Crystals of space group Cmce, calculated volume per atom, density and lattice parameter c

For 10 crystals of space group Cmce, the volume per atom, density and lattice parameter c were computed at the LDA level in SIESTA 5.4.2 and are listed here.

| crystal | volume per atom (Å³) | density (g/cm³) | c (Å) |
|---|---|---|---|
| PdGe2 | 16.94 | 8.222 | 5.94 |
| Ga | 18.66 | 6.205 | 4.42 |
| RuGe2 | 15.90 | 8.574 | 5.72 |
| CoGe2 | 13.83 | 8.172 | 5.57 |
| PtGe2 | 17.22 | 10.942 | 5.97 |
| Sb | 29.34 | 6.891 | 4.55 |
| As | 21.78 | 5.713 | 4.27 |
| Ca2TaO4 | 12.65 | 6.097 | 5.35 |
| NiGe2 | 14.46 | 7.808 | 5.68 |
| Ca2IrO4 | 12.04 | 6.625 | 5.24 |

- The lattice parameter c ranged from 4.27 Å for As to 5.97 Å for PtGe2.
- In most cases, the crystals with the larger lattice parameter c also showed the higher density.
- The trend did not hold for Ca2TaO4 and Sb: Ca2TaO4 had the larger lattice parameter c (5.35 Å, against 4.55 Å for Sb), but its density, 6.097 g/cm³, was lower than that of Sb, 6.891 g/cm³.
- The lattice parameter c rose steadily along NiGe2 5.68 Å, PdGe2 5.94 Å, PtGe2 5.97 Å, a series in which one element was replaced by the next one down its group.

Volumes from LDA tend to be slightly smaller than measured ones, which makes the densities slightly too high.